The table lists the ionisation energy, band gap and electron affinity of 12 films with (010) faces. All values were calculated with TPSS in VASP 6.6.1. The structures used here had been relaxed with PBEsol.

```
crystal	crystal structure	film	ionisation energy (eV)	band gap (eV)	electron affinity (eV)
HfO2(010)	P2_1/c	10.3 Å	3.5	2.0	1.56
TiSiN2O(010)	Cc	8.7 Å	5.1	1.8	3.25
MgZn3SeS3(010)	Cm	7.8 Å	6.2	2.9	3.28
BiSbTe2Se(010)	Cm	4.3 Å	4.8	1.3	3.50
HfTiO4(010)	P2_12_12	5.1 Å	6.7	3.2	3.59
AlGa2In2P5(010)	Imm2	4.0 Å	5.4	1.8	3.62
Al4Sb3As(010)	Cm	4.3 Å	5.3	1.6	3.69
Ge2TeS(010)	Cm	10.0 Å	4.7	0.6	4.08
Ga3InSbAs3(010)	Cm	10.4 Å	4.8	0.7	4.12
In3As2P(010)	Imm2	19.2 Å	4.9	0.7	4.22
Al3AsP2(010)	Imm2	17.6 Å	5.6	1.0	4.53
SnSiO4(010)	Cmmm	16.1 Å	7.1	1.6	5.51
```

Where the electron affinity is larger, the band gap is usually smaller. Compare SnSiO4(010) and Ge2TeS(010). The electron affinity is 5.51 eV for SnSiO4(010) and 4.08 eV for Ge2TeS(010). The band gap of SnSiO4(010), 1.6 eV, is nevertheless larger than that of Ge2TeS(010), 0.6 eV. The electron affinity ranges from 1.56 eV for HfO2(010) to 5.51 eV for SnSiO4(010).